We calculate the density, density of states near the Fermi level and mean nearest-neighbour distance of 10 crystals that contain palladium with PBEsol, running GPAW, and collect the results in this table. The mean atomic mass column needs only the formula of each crystal, not a calculation.

```
crystal     structure  density (g/cm³)  DOS within 0.2 eV of the Fermi level (states/eV per atom)  mean atomic mass (u)  mean nearest-neighbour distance (Å)
Ti2V2PdSi3       Pmmm             5.96                                                        0.8                  48.5                               2.5567
Al2Ga2PdGe        R3m             5.66                                                        0.3                  62.1                               2.5288
TiNiPd2Ge2      P-6m2             9.06                                                        0.7                  77.4                               2.5405
Ni3Pd2           Immm            10.54                                                        1.6                  77.8                               2.4664
PdPb2O3          Immm            10.29                                                        0.1                  94.8                               2.1820
AgPd2Ge       Heusler            10.83                                                        0.5                  98.3                               2.6957
NiPd2IrGe2      P-6m2            12.14                                                        0.5                 101.5                               2.4886
PdRh           P4/mmm            12.33                                                        1.8                 104.7                               2.7066
Ag2PdSn        P2_1/m            10.64                                                        0.3                 110.2                               2.7915
In2AgAuPd2       P3m1            12.12                                                        0.4                 124.6                               2.7651
```

As a rule, though not without exceptions, the mean atomic mass is higher where the density is higher. Compare NiPd2IrGe2 with Ag2PdSn: NiPd2IrGe2 has a higher density (12.14 g/cm³ against 10.64 g/cm³), and still its mean atomic mass is lower (101.5 u against 110.2 u). The atoms of Ag2PdSn occupy 17.2 Å³ each, compared with 13.9 Å³ for NiPd2IrGe2. This larger volume per atom outweighs the heavier atoms and makes Ag2PdSn the less dense of the two. PdRh and In2AgAuPd2 give another counterexample. Compared with In2AgAuPd2, PdRh shows a higher density (12.33 g/cm³ versus 12.12 g/cm³) together with a lower mean atomic mass (104.7 u versus 124.6 u).